## Calculated minimum direct gap, electron affinity and ionisation energy of films that contain oxygen

The table below lists the minimum direct gap, electron affinity and ionisation energy of 6 films that contain oxygen, as calculated with HSE06+D3(BJ)-ATM in the unnamed code. These calculations start from structures relaxed with a different method, PBE.

```
crystal          crystal structure    film  minimum direct gap (eV)  electron affinity (eV)  ionisation energy (eV)
SnSiO4(100)                P-42_1m   9.1 Å                     3.61                    5.03                   8.649
TiO2(001)                 I4_1/amd  19.4 Å                     3.12                    4.41                   7.195
InGaZnO4(11-20)                R3m   5.0 Å                     2.61                    4.21                   6.771
Mg3ZnO4(11-20)                R-3m   6.0 Å                     2.90                    2.80                   5.696
LiLaTiO4(100)               P4/nmm   5.6 Å                     3.49                    2.10                   5.409
LaAgSO(100)                 P4/nmm  16.4 Å                     2.04                    2.47                   4.513
```

The ionisation energies roughly follow the electron affinities, with the higher ionisation energies found mostly among the crystals of larger electron affinity. A counterexample is LaAgSO(100), whose electron affinity (2.47 eV) is larger than that of LiLaTiO4(100) (2.10 eV) but whose ionisation energy (4.513 eV) is lower than the value for LiLaTiO4(100) (5.409 eV). The smallest electron affinity was calculated for LiLaTiO4(100), 2.10 eV, whereas SnSiO4(100) reaches the largest electron affinity in the set, 5.03 eV.